**Calculated formation energy and density of states near the Fermi level of crystals of three elements**

Calculations with PBE in CP2K give the formation energy and density of states near the Fermi level of the 12 crystals of three elements listed in the table below. One column stands apart: the mean atomic mass is fixed by the formula and is not a result of the calculations.

```
crystal   structure  mean atomic mass (u)  formation energy (eV/atom)  DOS within 0.2 eV of the Fermi level (states/eV per atom)
LuRu2Si2     I4/mmm                  86.7                      −0.838                                                       0.51
Al3WN4        P-6m2                  40.1                      −0.726                                                       0.22
VMnP2         P-3m1                  42.0                      −0.709                                                       0.68
HfTiSi2        Pmmm                  70.6                      −0.479                                                       0.51
ScPdRu         Imma                  84.1                      −0.469                                                       0.77
TaAsS4         Cmmm                  64.0                      −0.434                                                       0.23
CuPtSn2        Pnnm                 124.0                      −0.261                                                       0.39
ScAl2Sb3      P-6m2                  77.4                      −0.222                                                       0.48
PtRhPb4        I422                 187.8                      −0.064                                                       0.54
AlCu2Sb      Pmn2_1                  69.0                      −0.004                                                       0.33
Pd2Si3Ge       F222                  61.6                       0.018                                                       0.42
Li2BC2       I4/mmm                   9.7                       0.697                                                       0.29
```

Between the density of states near the Fermi level and the formation energy no clear relation can be seen in this table. The formation energy spans a range from −0.838 eV/atom for LuRu2Si2 up to 0.697 eV/atom for Li2BC2.